Crystals of space group R-3m: calculated density, lattice parameter c and volume per atom

The table contains 7 crystals of space group R-3m. For each crystal it shows the density, lattice parameter c and volume per atom, calculated with PBE+U in GPAW.

| crystal | density (g/cm³) | c (Å) | volume per atom (Å³) |
|---|---|---|---|
| CoAgO2 | 7.65 | 18.0334 | 10.79 |
| AlAuO2 | 9.14 | 18.6311 | 11.63 |
| AlCuO2 | 4.89 | 17.1968 | 10.39 |
| LiCoO2 | 4.88 | 14.2475 | 8.33 |
| NaCoO2 | 4.87 | 15.7829 | 9.72 |
| AlAgO2 | 6.05 | 18.5480 | 11.45 |
| AlCuSe2 | 4.54 | 21.9535 | 22.71 |

Every crystal holds the same position whether the table is sorted by lattice parameter c or by volume per atom. The 4 crystals that contain aluminium have a mean lattice parameter c of 19.0823 Å. The mean for the other crystals is 16.0213 Å. Among these crystals, the lattice parameter c ranges from 14.2475 Å for LiCoO2 to 21.9535 Å for AlCuSe2.